Listed here are 14 crystals of space group P3m1 together with their bulk modulus, Debye temperature and elastic constant C33, each value having been calculated at the PET-MAD-S 1.6 level in UPET.

| crystal | bulk modulus (GPa) | elastic Debye temperature (K) | C33 (GPa) |
|---|---|---|---|
| MgCdHgTe3 | 37.2 | 133.72 | 60.8 |
| Mg2TeS | 43.9 | 253.97 | 72.6 |
| Al5GeSn2 | 55.7 | 215.20 | 101.9 |
| Al5InSb4As2 | 53.7 | 277.27 | 107.0 |
| Al3GaSb2As2 | 59.0 | 306.68 | 128.3 |
| Al2InBSb4 | 53.9 | 263.09 | 128.9 |
| Ga3As2P | 67.4 | 348.81 | 142.0 |
| Si11Sn | 81.6 | 504.11 | 186.9 |
| TaVSi | 166.3 | 260.54 | 224.2 |
| SiSnC | 107.8 | 457.17 | 243.6 |
| AlGa2AsN2 | 127.3 | 451.61 | 270.6 |
| Nb3Al2WC2 | 187.4 | 544.57 | 345.2 |
| HfTiNbN3 | 228.7 | 553.24 | 366.7 |
| Ta2Nb2CN3 | 265.6 | 609.05 | 614.7 |

A higher Debye temperature is usually accompanied by a higher elastic constant C33 in this table. An exception is Al3GaSb2As2 compared with TaVSi. Its Debye temperature is higher: 306.68 K versus 260.54 K. Its elastic constant C33 is lower: 128.3 GPa versus 224.2 GPa. For the 3 crystals that contain niobium, the Debye temperature averages 568.95 K. The other crystals have a mean value of 315.65 K.